**Calculated elastic constant C13, Poisson's ratio and bulk modulus of crystals that contain molybdenum**

Calculations with SevenNet-0 in SevenNet were carried out for 8 crystals that contain molybdenum, and the resulting elastic constant C13, Poisson's ratio and bulk modulus are tabulated below.

| crystal | C13 (GPa) | Poisson's ratio | bulk modulus (GPa) |
|---|---|---|---|
| NbGa10Mo (R-3) | 103 | 0.438 | 86.17 |
| AlCo2Mo (P4/mmm) | 131 | 0.368 | 139.16 |
| NbMo2CN2 (P3m1) | 185 | 0.344 | 306.12 |
| Zr3MoN4 (P-6m2) | 188 | 0.353 | 240.40 |
| Co3Rh3WMo (P-4m2) | 202 | 0.407 | 223.77 |
| MoB2 (P6_3/mmc) | 217 | 0.330 | 309.34 |
| WMo3N4 (P-6m2) | 228 | 0.366 | 363.17 |
| Co6WMo (P4/mmm) | 241 | 0.364 | 278.95 |

If the crystals are compared pairwise, the one with the higher Poisson's ratio mostly has the lower bulk modulus. An exception to this is found in WMo3N4 and NbMo2CN2. The Poisson's ratio of WMo3N4 is higher (0.366 against 0.344), yet its bulk modulus is higher, at 363.17 GPa compared with 306.12 GPa. The Poisson's ratio ranges from 0.330 for MoB2 to 0.438 for NbGa10Mo.